We ran PBEsol calculations in VASP for 8 point defects in crystals that contain niobium, and the table gives their outward shift of the neighbours, defect formation energy and maximum shift of a host atom.

```
crystal    crystal structure                                              defect  mean outward shift of neighbours (Å)  defect formation energy (eV)  max. shift of a host atom (Å)
TaNbO5                    Pm           O vacancy (site 5 of 5), cell of 27 atoms                                  0.30                         5.976                          0.350
NbMoC2                 P-3m1                        Nb vacancy, cell of 35 atoms                                  0.12                         5.034                          0.138
Nb3CN2                 P-6m2  Nb vacancy (next to 3 C and 3 N), cell of 23 atoms                                  0.11                         4.487                          0.137
NbO2                  I4_1/a                        Nb vacancy, cell of 23 atoms                                  0.15                         2.945                          0.454
TiNbRu2               P4/mmm                        Ti vacancy, cell of 31 atoms                                  0.00                         2.102                          0.083
TiNb2MoN4              P-3m1                        Mo vacancy, cell of 31 atoms                                  0.03                         1.872                          0.141
TaNbC2                  P2/m           C vacancy (site 3 of 4), cell of 23 atoms                                  0.05                         0.434                          0.069
ZrNbO4                 P-4m2                 Zr-on-Nb antisite, cell of 24 atoms                                  0.03                        −3.297                          0.268
```

In most pairs, the crystal with the higher defect formation energy also has the larger outward shift of the neighbours. The tendency does not hold for the Ti vacancy in TiNbRu2 and the C vacancy in TaNbC2. The defect formation energy of the Ti vacancy in TiNbRu2 is higher, at 2.102 eV against 0.434 eV, but its outward shift of the neighbours is smaller: 0.00 Å against 0.05 Å.

All defects here are neutral. Their energies are given for atoms exchanged with the pure elements.